Listed below are the calculated mean nearest-neighbour distance and band gap of 10 crystals of space group Cmc2_1. All values come from PBEsol calculations carried out in SIESTA 5.4.2. Band gaps calculated with PBEsol are usually smaller than measured ones.

```
crystal  mean nearest-neighbour distance (Å)  band gap (eV)
PdBi                                   2.856           0.00
Na2S3                                  2.433           1.06
Ag2GeS3                                2.318           0.41
WP2                                    2.274           0.00
MoP2                                   2.272           0.00
MgCd3O4                                2.087           0.42
MgGeO2                                 1.967           1.63
Ga4CO4                                 1.895           2.71
TaAlO4                                 1.847           3.17
Al4CO4                                 1.818           3.80
```

On the whole, a larger band gap goes together with a smaller mean nearest-neighbour distance in this table. The tendency does not hold for every pair. For Na2S3, the band gap is larger than for MoP2 (1.06 eV and 0.00 eV), but the mean nearest-neighbour distance is larger (2.433 Å and 2.272 Å). The largest mean nearest-neighbour distance in the table belongs to PdBi, at 2.856 Å, and the smallest to Al4CO4, at 1.818 Å.